This table gives band gaps for 6 crystals that contain tin. Calculations done in the unnamed code at the HSE03 level. Crystal structures: relaxed with PBE first. The values here were calculated on those. The mean atomic mass column comes from the formula, not from the calculations.

| crystal | band gap (eV) | mean atomic mass (u) |
|---|---|---|
| SiGeSn2O8 (Cmm2) | 2.728 | 39 |
| MgZnSnO4 (Pmc2_1) | 3.001 | 39 |
| Co2SnO4 (Imma) | 1.942 | 43 |
| ZrSn3S8 (R-3m) | 1.304 | 59 |
| SnC (zinc blende) | 1.236 | 65 |
| SnC (wurtzite) | 1.436 | 65 |

The band gap of MgZnSnO4 is the largest here, 3.001 eV. That of SnC (zinc blende) is the smallest, 1.236 eV. Trend: higher mean atomic mass, smaller band gap. It holds for most rows, not all.

SnC (wurtzite) is an exception with respect to ZrSn3S8. Its mean atomic mass is higher (65 u against 59 u), but its band gap is larger (1.436 eV against 1.304 eV). The 3 crystals that contain oxygen average 2.557 eV in band gap. The others average 1.325 eV.